The table below lists the densities of states near the Fermi level of 7 crystals that contain sulfur, calculated with optB86b-vdW in VASP 6.6.1. All calculations were performed on structures that had been relaxed beforehand with r2SCAN+D3(BJ). Mean atomic masses are included for reference. They follow from the formula and are not outputs of the calculations.

```
crystal,structure,DOS within 0.2 eV of the Fermi level (states/eV per atom),mean atomic mass (u)
TiS2,P6_3mc,0.13,37.33
NiS2,P6_3mc,0.36,40.94
ZrTaS4,P2/m,0.37,66.74
TaSnS4,P2/m,0.41,71.32
TaPtS4,P2/m,0.55,84.05
ReSeS,P-6m2,1.01,99.08
TaTeS,R3m,0.90,113.54
```

A higher mean atomic mass mostly goes together with a higher density of states near the Fermi level in this table. One departure from the trend concerns TaTeS and ReSeS. With a mean atomic mass of 113.54 u, TaTeS lies above ReSeS at 99.08 u, but its density of states near the Fermi level, 0.90 states/eV per atom, is lower than that of ReSeS, 1.01 states/eV per atom.